What follows is a table of elastic constant C13 and Poisson's ratio for 9 crystals that contain tellurium, all of it calculated with MACE-MPA-0+D3(BJ) in MACE 0.3.16.

```json
[
  {"crystal": "Ga2In2Te3S", "structure": "R3m", "C13 (GPa)": 11.39, "Poisson's ratio": 0.250},
  {"crystal": "Al6In2Te2Se3S3", "structure": "P3m1", "C13 (GPa)": 11.83, "Poisson's ratio": 0.259},
  {"crystal": "Al2TeSe", "structure": "P3m1", "C13 (GPa)": 13.26, "Poisson's ratio": 0.258},
  {"crystal": "Ga2TeSe", "structure": "P3m1", "C13 (GPa)": 14.43, "Poisson's ratio": 0.250},
  {"crystal": "Mg2ZnTe2S", "structure": "P3m1", "C13 (GPa)": 26.66, "Poisson's ratio": 0.376},
  {"crystal": "MoTeSe", "structure": "R3m", "C13 (GPa)": 27.88, "Poisson's ratio": 0.283},
  {"crystal": "Bi2Sb2Te5Se", "structure": "R3m", "C13 (GPa)": 28.49, "Poisson's ratio": 0.291},
  {"crystal": "Zn3Hg3Te5S", "structure": "P3m1", "C13 (GPa)": 29.98, "Poisson's ratio": 0.371},
  {"crystal": "Zn2Cd2TeSe3", "structure": "R3m", "C13 (GPa)": 32.51, "Poisson's ratio": 0.363}
]
```

The Poisson's ratio and the elastic constant C13 largely move in step: the higher the one, the higher the other, as a rule. The tendency does not hold for Al6In2Te2Se3S3 compared with Ga2TeSe. Although the Poisson's ratio of Al6In2Te2Se3S3 is higher (0.259 against 0.250), its elastic constant C13, 11.83 GPa, is lower than the 14.43 GPa of Ga2TeSe. If I separate the 3 crystals that contain zinc from the others, their mean Poisson's ratio comes to 0.370, compared with 0.265.